Calculated densities of states near the Fermi level of crystals of space group P3m1 that contain carbon

For 9 crystals of space group P3m1 that contain carbon, densities of states near the Fermi level were computed at the LDA level using Elk and are summarized in the table. Structural relaxation was performed with r2SCAN before the property calculations. Unlike the other columns, the mean atomic mass follows from the chemical formula rather than from calculation.

| crystal | mean atomic mass (u) | DOS within 0.2 eV of the Fermi level (states/eV per atom) |
|---|---|---|
| ZrNb3Al2C2 | 55.99 | 0.4 |
| TiMoC | 51.94 | 0.6 |
| HfMoCN | 75.11 | 0.7 |
| TiTaC | 80.28 | 1.0 |
| TiWC | 81.24 | 0.4 |
| TiNbC | 50.93 | 1.0 |
| ZrMoCN | 53.30 | 0.8 |
| MoSiC2 | 37.01 | 0.3 |
| TiMoCN | 42.46 | 0.9 |

Density of states near the Fermi level and mean atomic mass show no systematic correlation here. Crystals that contain titanium (5 in total) show a mean density of states near the Fermi level of 0.8 states/eV per atom, compared with 0.6 states/eV per atom for the others. These calculations do not establish whether all of these crystals can be synthesised. Some are known only as computed structures.